## Crystals of three elements: volume per atom, band gap and density

For this exercise we computed the volume per atom, band gap and density of 9 crystals of three elements with MS2, using GPAW 26.7.0, and collected the results in the following table. Keep in mind that the mean atomic mass needs no calculation at all: the formula alone determines it.

| crystal | structure | mean atomic mass (u) | volume per atom (Å³) | band gap (eV) | density (g/cm³) |
|---|---|---|---|---|---|
| Li2SnTe3 | Imm2 | 85.9 | 32.208 | 0.736 | 4.43 |
| Cd2TeSe | R3m | 107.8 | 31.277 | 0.549 | 5.73 |
| GaAlSb2 | P3m1 | 85.1 | 28.867 | 0.497 | 4.89 |
| In2CdS4 | spinel | 67.2 | 23.072 | 1.730 | 4.84 |
| ZnSiAs2 | I-42d | 60.8 | 21.347 | 1.376 | 4.73 |
| BeGeAs2 | I-42d | 57.9 | 19.700 | 0.981 | 4.88 |
| LaH2F | P6/mmm | 40.0 | 17.464 | 2.889 | 3.80 |
| NbRhSi | half-Heusler | 74.6 | 16.822 | 0.637 | 7.37 |
| ScInN2 | P4/mmm | 46.9 | 11.996 | 0.650 | 6.50 |

As a rule, though not without exceptions, the crystals whose volume per atom is larger are also those whose mean atomic mass is higher. Contrary to this tendency, ZnSiAs2 has a larger volume per atom than NbRhSi (21.347 Å³ against 16.822 Å³), while its mean atomic mass is lower (60.8 u against 74.6 u). Of all the crystals here, Li2SnTe3 has the largest volume per atom (32.208 Å³), while ScInN2 has the smallest (11.996 Å³).